Computed densities of states near the Fermi level of selected crystals that contain niobium

The densities of states near the Fermi level given here for 9 crystals that contain niobium are calculated values (PBE, CP2K). Prior to these calculations, the crystal structures were relaxed with LDA. Values of the mean atomic mass were obtained from the formula, not from the calculations.

```
crystal      structure  mean atomic mass (u)  DOS within 0.2 eV of the Fermi level (states/eV per atom)
Ta2Nb2Bi3As         C2                 156.2                                                        0.3
NbW2Mo3           C2/m                 124.7                                                        0.5
NbSbTe4           Cmmm                 120.8                                                        0.5
NbVGa6            C2/m                  70.3                                                        0.2
TaNbMoC3          I4mm                  67.6                                                        0.4
TiNbCo4          F-43m                  62.8                                                        1.5
NbP          NiAs type                  61.9                                                        0.4
NbN          NiAs type                  53.5                                                        0.2
Nb3V2CN4          R-3m                  44.9                                                        0.6
```

Within this table, the density of states near the Fermi level cannot be inferred from the mean atomic mass. The two show no clear trend. For TiNbCo4 and NbP, the mean atomic mass differs only slightly (62.8 u against 61.9 u), whereas the density of states near the Fermi level differs considerably (1.5 states/eV per atom against 0.4 states/eV per atom).